Listed below are the calculated band gap, lattice parameter c and mean nearest-neighbour distance of 7 crystals of space group Cmcm that contain oxygen. The calculations were done with TM in VASP. Unlike the other columns, the mean atomic mass does not come from the calculations but simply from the formula.

| crystal | mean atomic mass (u) | band gap (eV) | c (Å) | mean nearest-neighbour distance (Å) |
|---|---|---|---|---|
| VZnO3 | 32.86 | 1.4 | 5.24 | 1.8313 |
| MgVO3 | 24.65 | 1.6 | 5.24 | 1.8346 |
| VAlO4 | 23.65 | 3.2 | 5.79 | 1.7501 |
| VGaO4 | 30.78 | 3.1 | 6.01 | 1.7642 |
| Ba2SrO3 | 68.38 | 2.5 | 6.46 | 2.6282 |
| ScVO4 | 26.65 | 3.1 | 6.53 | 1.7826 |
| MgSiO3 | 20.08 | 5.2 | 6.67 | 1.8497 |

Among the crystals in the table, MgSiO3 has the largest band gap (5.2 eV) and VZnO3 has the smallest band gap (1.4 eV). In most cases, a larger lattice parameter c goes together with a larger band gap. The trend does not hold for Ba2SrO3 and VAlO4. Although Ba2SrO3 has the larger lattice parameter c of the two (6.46 Å against 5.79 Å), its band gap is smaller than that of VAlO4 (2.5 eV against 3.2 eV).